**Lattice parameter a, isotopically pure lattice thermal conductivity at 300 K and density of crystals with the spinel structure**

For each of 13 crystals with the spinel structure, the following table gives the lattice parameter a, isotopically pure lattice thermal conductivity at 300 K and density as calculated with PET-OMAD-S in UPET 0.3.1.

| crystal | a (Å) | lattice thermal conductivity at 300 K, single isotopes (W/(m K)) | density (g/cm³) |
|---|---|---|---|
| ZnIn2O4 | 8.929 | 16.61 | 6.700 |
| ZnGa2O4 | 8.345 | 20.95 | 6.144 |
| Mg2SnO4 | 8.585 | 27.45 | 4.857 |
| Al2HgS4 | 10.265 | 3.37 | 4.702 |
| ZnAl2O4 | 8.097 | 25.53 | 4.588 |
| Li2MoO4 | 8.393 | 1.88 | 3.906 |
| Al2CdS4 | 10.249 | 7.14 | 3.636 |
| Na2MoO4 | 9.106 | 2.41 | 3.623 |
| Mg2TiO4 | 8.380 | 27.89 | 3.623 |
| MgAl2O4 | 8.112 | 30.59 | 3.541 |
| Mg2SiO4 | 8.086 | 31.15 | 3.534 |
| ZnAl2S4 | 9.972 | 12.56 | 3.316 |
| K2MoO4 | 9.889 | 1.26 | 3.272 |

Crystals with a larger lattice parameter a tend to have a lower isotopically pure lattice thermal conductivity at 300 K. Compared with Li2MoO4, ZnAl2S4 has a larger lattice parameter a (9.972 Å vs. 8.393 Å) and still a higher isotopically pure lattice thermal conductivity at 300 K (12.56 W/(m K) vs. 1.88 W/(m K)), contrary to the trend. Despite nearly equal lattice parameter a (8.393 Å for Li2MoO4, 8.380 Å for Mg2TiO4), these two crystals differ clearly in isotopically pure lattice thermal conductivity at 300 K (1.88 W/(m K) and 27.89 W/(m K)). Of all entries, K2MoO4 has the lowest isotopically pure lattice thermal conductivity at 300 K at 1.26 W/(m K), whereas Mg2SiO4 reaches 31.15 W/(m K), the highest isotopically pure lattice thermal conductivity at 300 K listed.